Each of the 10 crystals of space group C2 below appears with its mean nearest-neighbour distance and formation energy. The values come from calculations with MACE-MPA-0+D3(BJ) in MACE.

| crystal | mean nearest-neighbour distance (Å) | formation energy (eV/atom) |
|---|---|---|
| Zn2GeP2Cl2 | 2.305 | -0.3258 |
| SiPbI6 | 2.745 | -0.6576 |
| LaLuNb2O8 | 1.981 | -3.3074 |
| YScHf2O7 | 2.002 | -3.6648 |
| LuScSi2O7 | 1.728 | -3.4606 |
| NbBr2O | 2.258 | -1.7848 |
| SiPbBr6 | 2.501 | -0.9803 |
| TiGe2O6 | 1.763 | -2.2556 |
| Zr2HfTiS4O4 | 2.093 | -2.3096 |
| LaYNb2O8 | 1.985 | -3.3062 |

LuScSi2O7 has the smallest mean nearest-neighbour distance of the set and SiPbI6 the largest, with 1.728 Å and 2.745 Å. The mean nearest-neighbour distance and the formation energy mostly rise together in this table. YScHf2O7 and TiGe2O6 run against this trend: YScHf2O7 has the larger mean nearest-neighbour distance (2.002 Å against 1.763 Å), yet its formation energy is lower, -3.6648 eV/atom against -2.2556 eV/atom.